# Computed mean nearest-neighbour distance, minimum optical phonon frequency and shear modulus for crystals of three elements

This table brings together 6 crystals of three elements and reports their mean nearest-neighbour distance, minimum optical phonon frequency and shear modulus, which we compute with MACE-MPA-0 in MACE 0.3.16.

```
crystal	mean nearest-neighbour distance (Å)	min. optical phonon at Γ (cm⁻¹)	shear modulus (GPa)
TaWC (C2/m)	2.14	93.44	115.7
VMnP (P4/nmm)	2.38	116.89	70.9
Fe2CoNi (P2/m)	2.51	97.27	50.6
TaAl2Cu (I-4m2)	2.67	110.03	45.9
Sr3GaO (Pm-3m)	2.78	62.61	26.4
AlAg6Pb (Pmm2)	2.89	38.18	16.7
```

At the top of the range in mean nearest-neighbour distance stands AlAg6Pb with 2.89 Å. At the bottom stands TaWC with 2.14 Å. Without a single exception, the sequence by shear modulus inverts the sequence by mean nearest-neighbour distance.